Calculated values: maximum atomic spin moments of crystals that contain chromium

The table lists the calculated maximum atomic spin moments of 9 crystals that contain chromium, obtained with PBE in GPAW. Prior to these calculations, the structures were relaxed with PBEsol. The column of mean atomic mass comes from the formula, not from the calculations.

```
crystal             max. spin moment of an atom (μB)  mean atomic mass (u)
CrTe (NiAs type)                               3.034                    90
CrSb2 (Pnn2)                                   2.320                    99
CrAlFe2 (Heusler)                              0.975                    48
NaCrO2 (R-3m)                                  2.704                    27
CrAl2FeGe2 (P-4m2)                             1.709                    51
CrTlTe2 (P4/mmm)                               3.670                   128
CrAgTeSe (R3m)                                 2.768                    92
Cr2CuSe4 (spinel)                              2.608                    69
Cr3PtTe3Se (P3m1)                              3.055                   102
```

Among these crystals, CrTlTe2 has the largest maximum atomic spin moment, at 3.670 μB, and CrAlFe2 the smallest maximum atomic spin moment, at 0.975 μB. The crystals with a higher mean atomic mass mostly also have a larger maximum atomic spin moment. CrSb2 runs against this tendency: its mean atomic mass is higher than that of CrTe (99 u vs. 90 u), but its maximum atomic spin moment is smaller (2.320 μB vs. 3.034 μB). For the 4 crystals that contain tellurium, the mean maximum atomic spin moment is 3.132 μB, compared with 2.063 μB for the rest.